# Calculated lattice parameter b, formation energy and volume per atom of crystals of space group Pmm2 that contain ruthenium

For 7 crystals of space group Pmm2 that contain ruthenium, the lattice parameter b, formation energy and volume per atom were calculated with r2SCAN, using GPAW, and are collected in the table.

| crystal | b (Å) | formation energy (eV/atom) | volume per atom (Å³) |
|---|---|---|---|
| Al4NiCuRhRu | 4.15 | -0.71 | 12.92 |
| Al4NiRhRu2 | 4.14 | -0.86 | 12.99 |
| CuRu3 | 4.22 | 0.23 | 13.22 |
| IrRu3 | 4.29 | -0.05 | 13.71 |
| PtRu3 | 4.33 | 0.05 | 14.00 |
| PtIrRuW | 4.40 | -0.18 | 14.63 |
| Ti2TaNbCu2Ru2 | 6.23 | -0.27 | 14.94 |

The lattice parameter b ranges from 4.14 Å for Al4NiRhRu2 to 6.23 Å for Ti2TaNbCu2Ru2. In general, the lattice parameter b is larger where the volume per atom is larger. An exception is seen for Al4NiRhRu2 and Al4NiCuRhRu: Al4NiRhRu2 has the larger volume per atom of the two (12.99 Å³ against 12.92 Å³), yet its lattice parameter b is smaller (4.14 Å against 4.15 Å).